Calculated maximum atomic orbital moment and maximum atomic spin moment of point defects in crystals that contain silicon

Calculations with r2SCAN+SOC, carried out in VASP, yielded the maximum atomic orbital moment and maximum atomic spin moment of the 8 point defects in crystals that contain silicon shown in the table. Prior to these calculations, the structures were relaxed with r2SCAN.

| crystal | crystal structure | defect | max. orbital moment of an atom (μB) | max. spin moment of an atom (μB) |
|---|---|---|---|---|
| Mg2SiO4 | Cmc2_1 | B-doped, cell of 42 atoms | 0.002 | 0.5 |
| SiS2 | I-42d | Ni-doped, cell of 24 atoms | 0.034 | 1.0 |
| MgSiN2 | Pna2_1 | V-doped, cell of 32 atoms | 0.014 | 1.0 |
| Fe11Si5 | Pm-3m | 20% Sb | 0.047 | 2.8 |
| CoSi | P2_13 | 25% Be | 0.018 | 0.6 |
| WSi2 | I4/mmm | Fe-doped, cell of 27 atoms | 0.033 | 1.9 |
| SiC | zinc blende | 3.7% V | 0.019 | 1.0 |
| SiO2 | I-42d | 25% Li | 0.003 | 0.6 |

As a rule, crystals whose maximum atomic orbital moment is larger also have a larger maximum atomic spin moment. An exception is formed by Ni-doped SiS2 and Fe-doped WSi2: Ni-doped SiS2 has the larger maximum atomic orbital moment (0.034 μB against 0.033 μB), yet its maximum atomic spin moment is smaller (1.0 μB against 1.9 μB). With 2.8 μB, the maximum atomic spin moment of Fe11Si5 with 20% Sb is the largest in the table. That of B-doped Mg2SiO4, 0.5 μB, is the smallest.